For 6 crystals that contain titanium, we calculated the longitudinal speed of sound, maximum atomic spin moment and elastic constant C44 with PBEsol, using VASP, and the results are collected in the table below. The mean atomic mass is included for reference and is obtained from the formula alone, not from the calculations.

```
crystal    structure  longitudinal speed of sound (km/s)  max. spin moment of an atom (μB)  C44 (GPa)  mean atomic mass (u)
Ba2TiMnO6      Fm-3m                               7.164                              2.59      129.8                    47
Sr2TiMnO6      Fm-3m                               7.935                              2.58      118.6                    37
NaCeTi2O6      Fm-3m                               8.061                              0.87       91.3                    35
LiTiFePt       F-43m                               4.582                              0.85       63.3                    76
Ti3Ni2         P-3m1                               5.597                              0.56       36.3                    52
MgTi2O4       spinel                               8.016                              0.13       69.2                    26
```

The elastic constant C44 ranges from 36.3 GPa for Ti3Ni2 up to 129.8 GPa for Ba2TiMnO6. In general, the maximum atomic spin moment is larger where the elastic constant C44 is higher, although the trend is not strict. An exception is MgTi2O4: its elastic constant C44 is higher than that of LiTiFePt (69.2 GPa against 63.3 GPa), yet its maximum atomic spin moment is smaller (0.13 μB against 0.85 μB).